# Computed gap between filled and empty levels and maximum atomic spin moment of selected point defects in crystals that contain fluorine

We report calculated gap between filled and empty levels and maximum atomic spin moment for 12 point defects in crystals that contain fluorine. Calculations used PBE in the unnamed code.

```
crystal,crystal structure,defect,gap between filled and empty levels (eV),max. spin moment of an atom (μB)
NaFeF3,Cmcm,"H interstitial, cell of 31 atoms",0.000,3.36
BaIF,P4/nmm,"S-doped, cell of 24 atoms",0.502,0.77
ZrZnF6,Fm-3m,4.17% O,0.000,0.75
Sc2Br3F3,–,"Se-doped, sheet, cell of 32 atoms",0.676,0.49
Cs2Tl2Cl3F3,R3m,"Si-doped, cell of 30 atoms",0.332,0.22
CaClF,P4/nmm,"Ca vacancy, cell of 47 atoms",0.000,0.19
CaF2,fluorite,"Ca vacancy, cell of 23 atoms",0.000,0.18
BeF2,P3_121,"Ga-doped, cell of 27 atoms",0.912,0.16
CdSnF6,R-3,"Sb-doped, +3% biaxial strain in the (0001) plane, cell of 32 atoms",0.000,0.14
AgHF2,R-3m,"F vacancy, cell of 51 atoms",0.098,0.07
Y2P3H6F3,P321,"P interstitial, cell of 43 atoms",0.496,0.05
Ba3CaCl4F4,I4mm,"Cl vacancy (13-fold site), cell of 23 atoms",0.389,0.02
```

The largest maximum atomic spin moment is found for the H interstitial in NaFeF3, the smallest maximum atomic spin moment for the Cl vacancy in Ba3CaCl4F4. Within this table, gap between filled and empty levels does not follow maximum atomic spin moment in any evident way.